For 11 point defects in crystals that contain molybdenum, the table gives the change in volume per atom and distance to the site's neighbours as calculated with PET-MAD-S 1.6. The calculations were run in UPET.

<table>
<tr><th>crystal</th><th>crystal structure</th><th>defect</th><th>change in volume (%)</th><th>mean distance to neighbours (Å)</th></tr>
<tr><td>Mo3P2C</td><td>R32</td><td>8.33% Ta</td><td>0.790</td><td>2.41</td></tr>
<tr><td>MoP</td><td>WC type</td><td>5.56% Se, −0.8% biaxial strain in the (0001) plane</td><td>0.406</td><td>2.51</td></tr>
<tr><td>W2MoN3</td><td>Pmn2_1</td><td>16.7% O</td><td>6.459</td><td>2.21</td></tr>
<tr><td>NbMoCN</td><td>P3m1</td><td>O-doped, cell of 36 atoms</td><td>-0.193</td><td>2.29</td></tr>
<tr><td>TaW3Mo2</td><td>Cm</td><td>25% Zr</td><td>0.820</td><td>2.81</td></tr>
<tr><td>Mo6SnS8</td><td>R-3</td><td>Cl-doped, cell of 30 atoms</td><td>0.592</td><td>2.48</td></tr>
<tr><td>Al5Mo</td><td>R-3c</td><td>3.33% Ga</td><td>-0.017</td><td>2.78</td></tr>
<tr><td>Pt3IrMo4</td><td>Pmm2</td><td>25% Ta</td><td>1.863</td><td>2.79</td></tr>
<tr><td>MoB4</td><td>Immm</td><td>C-doped, cell of 25 atoms</td><td>-0.374</td><td>1.85</td></tr>
<tr><td>Ta2WMoP4</td><td>Amm2</td><td>Te-doped, cell of 24 atoms</td><td>3.147</td><td>2.66</td></tr>
<tr><td>TiMoN2</td><td>P6_3/mmc</td><td>In-doped, cell of 32 atoms</td><td>1.903</td><td>2.27</td></tr>
</table>

The distance to the site's neighbours ranges from 1.85 Å for C-doped MoB4 to 2.81 Å for TaW3Mo2 with 25% Zr. There is no clear connection here between the change in volume per atom and the distance to the site's neighbours. The 3 crystals that contain nitrogen have a mean distance to the site's neighbours of 2.26 Å, against 2.54 Å for the rest.